The table lists mean nearest-neighbour distance and work function for 12 films with (110) faces. All values were obtained from PBE calculations in GPAW 26.7.0.

```
crystal           crystal structure                     film  mean nearest-neighbour distance (Å)  work function (eV)
Pt2W5Si5Ge3(110)                  –  12 Å, Pt at the surface                                2.611                 5.0
Au(110)                         fcc                   13.3 Å                                2.889                 5.0
AlGaCo2(110)                 P4/mmm                    8.1 Å                                2.450                 4.8
Ta(110)                         bcc                    9.3 Å                                2.789                 4.8
Mo(110)                         bcc                    6.6 Å                                2.671                 4.7
Si4C(110)                      C2/m                    7.1 Å                                2.072                 4.5
NbMo(110)                 CsCl type                   13.7 Å                                2.747                 4.5
LiAgPdGe(110)                     –   9 Å, Pd at the surface                                2.622                 4.2
AlCuSn(110)                       –   8 Å, Sn at the surface                                2.510                 4.2
LiAg2Ge(110)                Heusler                    4.5 Å                                2.690                 3.9
ZrHfC2(110)                  P4/mmm                    7.0 Å                                2.283                 3.8
SrLu2Hg3(110)                     –   8 Å, Lu at the surface                                3.245                 3.4
```

We see no systematic dependence of work function on mean nearest-neighbour distance here.